Computed density of states near the Fermi level, volume per atom and formation energy of crystals of space group Cm

Below you find the density of states near the Fermi level, volume per atom and formation energy for 13 crystals of space group Cm. The numbers are calculated values. We used PBEsol in CP2K 2026.2.

```
crystal      DOS within 0.2 eV of the Fermi level (states/eV per atom)  volume per atom (Å³)  formation energy (eV/atom)
Si4GeSn3                                                           0.0                26.241                      0.1631
GeSn3Pb4                                                           0.2                38.369                      0.2000
GeSn6C                                                             0.2                29.265                      0.4022
Bi2Sb2P3Br3                                                        0.3                29.657                     −0.0209
Al5NiCu                                                            0.4                14.475                     −0.2168
Al5CoCu                                                            0.4                14.274                     −0.2018
SiPb2C                                                             0.4                23.866                      0.7206
Ge5Pb3                                                             0.4                28.542                      0.2506
GePb6C                                                             0.4                29.060                      0.4539
Cd2Cu2SeS3                                                         0.5                21.673                     −0.3359
Co3SiSn3                                                           0.7                17.002                      0.0295
Ru5Mo                                                              0.8                13.818                     −0.0204
Rh5Mo                                                              1.1                13.961                     −0.1114
```

- The volume per atom and the density of states near the Fermi level mostly move in opposite directions here. Where the volume per atom is larger, the density of states near the Fermi level is usually lower.
- The tendency does not always hold. For Bi2Sb2P3Br3 the volume per atom is 29.657 Å³, for Si4GeSn3 it is 26.241 Å³. The density of states near the Fermi level of Bi2Sb2P3Br3 is 0.3 states/eV per atom, which is higher than the 0.0 states/eV per atom of Si4GeSn3.
- The mean volume per atom is 30.295 Å³ for the 5 crystals that contain germanium. It is 18.591 Å³ for all the others.
- The volume per atom spans a range from 13.818 Å³ for Ru5Mo to 38.369 Å³ for GeSn3Pb4.